## Table of ionisation energy and minimum direct gap for a set of films that contain nitrogen

This table brings together the ionisation energy and minimum direct gap of 11 films that contain nitrogen. The numbers come from calculations with PBEsol in Quantum ESPRESSO. We took structures that had already been relaxed with PBE.

\begin{tabular}{lrrrr}
\hline
crystal & crystal structure & film & ionisation energy (eV) & minimum direct gap (eV) \\
\hline
La2YSc2InN6(010) & – & 7 Å, La at the surface & 2.08 & 0.42 \\
ZnGeN2(100) & Pna2\_1 & 13.8 Å & 5.54 & 0.99 \\
Ge15P2N18(0001) & – & 8 Å, P at the surface & 5.77 & 0.94 \\
GaAlN2(11-20) & P3m1 & 9.5 Å & 5.88 & 2.21 \\
AlGaAsN(11-20) & P3m1 & 7.2 Å & 5.06 & 0.47 \\
AlBN2(11-20) & R3m & 5.7 Å & 5.30 & 2.52 \\
ScInN2(11-20) & R-3m & 9.9 Å & 4.33 & 0.38 \\
Al5AsP3N(100) & – & 8 Å, N at the surface & 5.20 & 1.40 \\
Sc2AlN3(010) & Immm & 8.9 Å & 3.91 & 0.61 \\
YAl3N4(11-20) & P3m1 & 8.2 Å & 4.55 & 2.13 \\
Sr4N2ClF(11-20) & – & 8 Å, Cl at the surface & 2.55 & 0.77 \\
\hline
\end{tabular}

The ionisation energy spans from 2.08 eV for La2YSc2InN6(010) up to 5.88 eV for GaAlN2(11-20). There is a general tendency for a higher ionisation energy to come with a larger minimum direct gap, with some exceptions. Compare YAl3N4(11-20) with Ge15P2N18(0001): the minimum direct gap is larger for YAl3N4(11-20) (2.13 eV against 0.94 eV), while the ionisation energy is lower (4.55 eV against 5.77 eV). The same happens with Sr4N2ClF(11-20) and AlGaAsN(11-20). Although Sr4N2ClF(11-20) has the larger minimum direct gap of the two (0.77 eV versus 0.47 eV), its ionisation energy is lower, with 2.55 eV for Sr4N2ClF(11-20) against 5.06 eV for AlGaAsN(11-20). Splitting the table helps here: crystals that contain scandium (3 of them) average 3.44 eV in ionisation energy, the remaining ones 4.98 eV.